Band gap and density in crystals of space group P-6m2 that contain gallium

Here we look at 11 crystals of space group P-6m2 that contain gallium. The table shows their band gap and density. We calculated these values with LDA, using GPAW 26.7.0.

| crystal | band gap (eV) | density (g/cm³) |
|---|---|---|
| MgGa5 | 0.000 | 5.797 |
| CaGa5 | 0.000 | 5.445 |
| Hf3Ga3In2 | 0.000 | 10.547 |
| TiGa2Ag | 0.000 | 7.901 |
| Ti3Ga3In2 | 0.000 | 7.091 |
| Ga5Hg | 0.000 | 8.286 |
| GaBAsN | 0.565 | 4.508 |
| Sc5GaN6 | 0.860 | 4.214 |
| Y5GaN6 | 1.052 | 5.343 |
| GaBS2 | 1.065 | 3.636 |
| GaS | 1.337 | 4.067 |

Now compare the band gap with the density. Crystals with a larger band gap mostly have a lower density. This is a tendency, not a strict rule. Be careful with this trend. For Y5GaN6, the band gap is 1.052 eV and the density is 5.343 g/cm³. For GaBAsN, the band gap is 0.565 eV and the density is 4.508 g/cm³. Here the larger band gap comes with a density that is higher. Which crystal has the highest density? The answer is Hf3Ga3In2, with 10.547 g/cm³. The lowest density is found for GaBS2, with 3.636 g/cm³.